**Crystals of space group Fddd, calculated volume per atom and lattice parameter b**

Listed are 7 crystals of space group Fddd with their volume per atom and lattice parameter b, all computed at the HISS level in the unnamed plane-wave code.

```
crystal	volume per atom (Å³)	b (Å)
In2Co	17.57	9.489
TaSi2	14.39	8.535
NbSi2	14.39	8.471
TiSi2	13.66	8.202
Al2Ru	13.45	7.930
WSi2	13.12	7.799
VSi2	12.17	7.948
```

Crystals with a larger lattice parameter b mostly have a larger volume per atom. Against this, VSi2 has a larger lattice parameter b than Al2Ru (7.948 Å against 7.930 Å) but a smaller volume per atom (12.17 Å³ against 13.45 Å³).